These are calculated values, not measured ones: surface energy and density of states near the Fermi level for 8 films that contain nickel, computed with PBEsol using the unnamed plane-wave code.

```
crystal	crystal structure	film	surface energy (J/m²)	DOS within 0.2 eV of the Fermi level (states/eV per atom)
BeNi(110)	CsCl type	7.3 Å	2.633	0.48
NiCu2Pt(010)	Cm	5.3 Å	2.204	1.05
Ni4SiGe(010)	Pmn2_1	5.0 Å	2.087	0.76
NiPt3Si4(010)	P2_1/m	5.3 Å	1.770	0.45
NiPdSiGe(100)	Pmn2_1	3.4 Å	1.482	0.54
NiSi2(100)	I4/mcm	5.5 Å	1.396	0.28
NiPdSi4(11-20)	R-3m	3.9 Å	1.238	0.37
NiSbSe(001)	P2_13	9.0 Å	0.619	0.45
```

There is a tendency for the surface energy to be higher where the density of states near the Fermi level is higher. Ni4SiGe(010) has a higher density of states near the Fermi level than BeNi(110) (0.76 states/eV per atom vs. 0.48 states/eV per atom), yet the surface energy of Ni4SiGe(010) is lower: 2.087 J/m² vs. 2.633 J/m². The extremes of the density of states near the Fermi level are NiCu2Pt(010) at 1.05 states/eV per atom and NiSi2(100) at 0.28 states/eV per atom.